# Band gaps for crystals of three elements

The table below gives calculated band gaps for 20 crystals of three elements, obtained with MS2 as implemented in GPAW. The calculations use structures previously relaxed with a different method, PBE. The mean atomic mass is not a calculated result. It follows directly from the chemical formula.

\begin{tabular}{lrrr}
\hline
crystal & structure & mean atomic mass (u) & band gap (eV) \\
\hline
YVO4 & I4\_1/a & 34.0 & 3.0 \\
ZrAl2Sn & Pmm2 & 66.0 & 0.0 \\
K2SnCl6 & Fm-3m & 45.5 & 3.0 \\
Li2InTl & F-43m & 83.3 & 0.0 \\
Ta2PbO6 & R3 & 73.9 & 3.2 \\
ScBiO3 & P3m1 & 60.4 & 1.3 \\
GaIn3P4 & Cm & 67.3 & 0.9 \\
SiGeO4 & Cmmm & 27.5 & 3.1 \\
SiPbC2 & I-42d & 64.8 & 1.6 \\
SnPbBi2 & P3m1 & 186.0 & 0.0 \\
SiSnC2 & I-42d & 42.7 & 1.5 \\
Cs2LiBi & Cmcm & 120.4 & 0.8 \\
Al2AsP & R3m & 40.0 & 1.8 \\
ZrSi5Ge6 & P3m1 & 55.6 & 0.3 \\
LiGa2Au & Heusler & 85.8 & 0.0 \\
Ba2SeS3 & P1 & 75.0 & 1.7 \\
ZnCd3S4 & P3m1 & 66.4 & 1.5 \\
CoW4P & P4/mcc & 137.5 & 0.0 \\
ZrMnO3 & R3c & 38.8 & 2.0 \\
Ga3SbP2 & Imm2 & 65.5 & 0.9 \\
\hline
\end{tabular}

ZrAl2Sn (66.0 u) and ZnCd3S4 (66.4 u) are almost matched in mean atomic mass, yet their band gap differs noticeably, at 0.0 eV and 1.5 eV respectively. Sorting the table by mean atomic mass shows that the band gap is mostly smaller where the mean atomic mass is higher, though not in every case. Ta2PbO6 and SiSnC2 go against this tendency. The mean atomic mass of Ta2PbO6 is higher (73.9 u compared with 42.7 u), but its band gap, at 3.2 eV, is larger than the 1.5 eV of SiSnC2.